Calculations with vdW-DF-C09 in SIESTA yield the density of states near the Fermi level, density and Fermi velocity of 17 crystals of two elements, which the table collects.

| crystal | structure | DOS within 0.2 eV of the Fermi level (states/eV per atom) | density (g/cm³) | mean Fermi velocity (×10⁵ m/s) |
|---|---|---|---|---|
| CoTe2 | CdI2 type | 0.565 | 7.78 | 5.149 |
| InAu | Imma | 0.321 | 12.63 | 10.263 |
| ScIr3 | Cu3Au type | 0.994 | 17.43 | 4.248 |
| GaSb | rock salt | 0.576 | 6.61 | 11.504 |
| Fe3Si | Cu3Au type | 0.869 | 7.31 | 2.192 |
| PdPb2 | I4/mmm | 0.594 | 12.06 | 8.001 |
| TiPd | CsCl type | 1.503 | 8.32 | 3.688 |
| Cu2Ir | CdI2 type | 0.687 | 14.07 | 4.342 |
| TaRu3 | Cu3Au type | 1.094 | 13.95 | 4.936 |
| CaSi2 | R-3m | 0.232 | 2.41 | 4.160 |
| Hf2Cu | I4/mmm | 0.518 | 12.91 | 4.078 |
| CaSi2 | CdI2 type | 0.183 | 2.52 | 6.457 |
| TiSe2 | CdI2 type | 0.284 | 5.44 | 4.021 |
| RhW | CsCl type | 1.665 | 15.86 | 4.055 |
| InSb | P4/mmm | 0.530 | 6.80 | 10.912 |
| TiGe | NiAs type | 0.528 | 5.66 | 3.224 |
| BaSi2 | CdI2 type | 0.330 | 4.27 | 5.851 |

The density and the density of states near the Fermi level mostly rise together: crystals with a higher density usually show a higher density of states near the Fermi level. The tendency does not hold for InAu and GaSb. Although InAu has a higher density (12.63 g/cm³, compared with 6.61 g/cm³), its density of states near the Fermi level is lower: 0.321 states/eV per atom against 0.576 states/eV per atom. Hf2Cu and Fe3Si form a second exception: Hf2Cu has the higher density (12.91 g/cm³ against 7.31 g/cm³), yet its density of states near the Fermi level is lower (0.518 states/eV per atom against 0.869 states/eV per atom).